On the band gap, ionisation energy and electron affinity of films that contain phosphorus

The table that follows gives calculated values of band gap, ionisation energy and electron affinity for 9 films that contain phosphorus. All calculations were run in SIESTA with PBEsol+D3(BJ). Before these calculations, all structures were relaxed with PBEsol.

```
crystal,crystal structure,film,band gap (eV),ionisation energy (eV),electron affinity (eV)
AlP(11-20),wurtzite,13.5 Å,1.66,5.551,3.894
In5Sb3AsP(11-20),R3m,6.7 Å,0.31,4.722,4.413
Ga3As2P(100),Pmn2_1,5.9 Å,0.24,5.073,4.837
Ga2InSb2P(100),I-4m2,4.3 Å,0.41,4.459,4.049
Ga2AsP(11-20),R3m,3.9 Å,1.71,5.300,3.593
GaIn2P3(100),I-4m2,10.1 Å,0.89,5.023,4.135
Ga4InSb4P(010),Cm,4.3 Å,1.19,4.858,3.666
In5As2P3(11-20),R3m,8.4 Å,1.23,5.069,3.836
GaInP2(100),Pmn2_1,6.0 Å,0.61,5.307,4.702
```

The largest band gap in the table, 1.71 eV, belongs to Ga2AsP(11-20), whereas Ga3As2P(100) has the smallest, 0.24 eV. The table shows a general tendency for the electron affinity to decrease with increasing band gap, even if individual crystals depart from it. A comparison of AlP(11-20) with Ga4InSb4P(010) runs the other way. With 1.66 eV against 1.19 eV, the band gap of AlP(11-20) is larger, while its electron affinity, 3.894 eV against 3.666 eV, is larger.